**Calculated work function and surface energy of films with (001) faces**

For 10 films with (001) faces, the work function and surface energy below were calculated with PBEsol using Quantum ESPRESSO 7.5.

```
crystal,crystal structure,film,work function (eV),surface energy (J/m²)
Ta4N5(001),I4/m,6.4 Å,2.88,1.65
Li(001),fcc,10.8 Å,3.16,0.51
Ti2O3(001),Pnma,8.1 Å,3.46,2.08
Mo(001),bcc,9.4 Å,3.98,3.55
Al12Mo(001),Im-3,7.5 Å,4.12,1.30
Ta2NbSi6(001),C222,13.1 Å,4.23,2.66
ZrSi2(001),Cmcm,7.3 Å,4.33,1.75
CoIrGe2(001),P2_1,14.4 Å,4.71,1.39
CoPdSiGe(001),P2_1,14.1 Å,4.72,1.06
NiRuSiGe(001),P2_1,4.7 Å,4.89,1.85
```

The surface energy and the work function show no clear relation in this table. The work function ranges from 2.88 eV for Ta4N5(001) to 4.89 eV for NiRuSiGe(001).